Calculations with PBE in GPAW 26.7.0 were carried out for 17 crystals that contain antimony, and the resulting formation energy and mean nearest-neighbour distance are tabulated below.

```
crystal,structure,formation energy (eV/atom),mean nearest-neighbour distance (Å)
AlBSb2,R3m,0.30,2.40
NiSb,zinc blende,0.18,2.47
Al6Sb2As3P,Cm,-0.38,2.48
AlIn3SbP3,Amm2,-0.02,2.52
Al3SbAs2,Cmc2_1,-0.36,2.52
Ga4SbAs3,P-43m,-0.28,2.54
CsSb2S4,P-1,-0.55,2.55
Al2GaSb2As,P3m1,-0.24,2.59
Ga2InSb2As,I-4m2,-0.17,2.65
In4SbAs3,Amm2,-0.20,2.70
AlGa6InSb8,F-43m,-0.16,2.70
GaIn4Sb5,Cm,-0.14,2.79
CaIn2SbP,P6_3mc,-0.49,2.82
AlSb,Immm,0.05,2.85
Sn3SbAs2,Immm,-0.02,2.90
AuSn2SbTe5,P3m1,-0.13,3.03
Ba3SrSb2,Immm,-0.87,3.56
```

At one end of the range lies Ba3SrSb2, whose mean nearest-neighbour distance of 3.56 Å is the largest in the table. At the other end lies AlBSb2, with 2.40 Å. For the crystals listed here, the mean nearest-neighbour distance cannot be predicted from the formation energy in any clear way.